**Calculated formation energy and volume per atom of crystals that contain indium**

This table holds calculated formation energy and volume per atom for 18 crystals that contain indium. The calculations used TPSS as implemented in VASP 6.6.1.

```
crystal              formation energy (eV/atom)  volume per atom (Å³)
YSc2InN4 (R-3m)                         -1.3705                 12.62
Al2InNi3 (P-3m1)                        -0.4349                 13.03
GaInN2 (R3m)                            -0.1231                 13.77
Ba2TaInO6 (P4/mmm)                      -2.6866                 14.60
V2In (I4/mmm)                            0.0333                 15.78
Nb6AlIn (Pm-3)                          -0.0926                 17.94
InAu3 (Fm-3m)                           -0.0963                 18.44
InAg2Au (P3m1)                          -0.0052                 18.58
Nb6InCd (Pm-3)                           0.0892                 18.63
Nb3In (Pm-3n)                           -0.0062                 18.75
Zr10AlIn6Sn (P-31m)                     -0.3749                 21.87
In2AuSn2 (I4mm)                         -0.0692                 24.44
In4Au3Sn2 (P3m1)                        -0.1616                 24.51
In2AgSn2 (Fmm2)                          0.0292                 24.52
In2S3 (Cc)                              -0.5588                 27.60
Al2In2BiAs3 (Pm)                        -0.1871                 28.32
KIn3 (Fm-3m)                             0.0147                 28.63
In2TeS2 (I4_1md)                        -0.4798                 33.30
```

In this set, the formation energy is no guide to the volume per atom.